Each row of the table is one of 15 films with (010) faces. The columns give the electron affinity and band gap. These are results of HSE06@PBE calculations in GPAW. The crystal structures were relaxed beforehand with PBE.

```
crystal	crystal structure	film	electron affinity (eV)	band gap (eV)
GeSn2Te2Se(010)	P2_1/m	8.7 Å	3.8	1.0
Si7Ge(010)	Cmm2	19.0 Å, H-capped	3.7	1.0
Ge2SnTe3(010)	Cm	8.6 Å	3.9	1.0
GaAlSb2(010)	Pmc2_1	22.7 Å	3.8	1.1
SiGe5(010)	Imm2	12.1 Å, H-capped	3.5	1.2
As2Te2S(010)	C2/m	7.7 Å	4.1	1.3
Al3AsP2(010)	Imm2	17.8 Å	4.2	1.7
GeSnTeS(010)	Cm	4.2 Å	3.6	1.7
Cd3TeSeS(010)	Imm2	8.8 Å	4.1	1.8
AlGaIn2N4(010)	Cm	6.7 Å	4.3	1.9
Ga3InN4(010)	Cm	8.3 Å	4.3	2.1
GaInS3(010)	Cm	5.7 Å	4.4	2.3
Cd4Se3S(010)	Cm	6.5 Å	3.9	2.5
Zn2SeS(010)	Pmc2_1	13.7 Å	3.8	2.6
ZnSiN2(010)	Pna2_1	9.5 Å	3.3	3.8
```

Compare the electron affinity with the band gap. No clear pattern appears. Split the table into two groups. The 3 crystals that contain indium have a mean electron affinity of 4.3 eV. The rest have a mean of 3.8 eV. The electron affinity ranges from 3.3 eV for ZnSiN2(010) to 4.4 eV for GaInS3(010).